Below, the table shows the electron mean free path at 300 K and bulk modulus of 6 crystals of space group Cmmm, as we calculate them with r2SCAN in the unnamed code.

```
crystal	electron mean free path at 300 K (nm)	bulk modulus (GPa)
TaNb	2.67	188.71
NbAl6W	4.99	147.89
TaAl6W	5.95	150.79
TaW	9.99	255.25
NbMo	13.58	224.17
NbW	14.10	244.29
```

Crystals with a longer electron mean free path at 300 K tend to have a higher bulk modulus as well. NbAl6W does not follow this trend. Its electron mean free path at 300 K is longer than that of TaNb (4.99 nm against 2.67 nm), but its bulk modulus is lower (147.89 GPa against 188.71 GPa).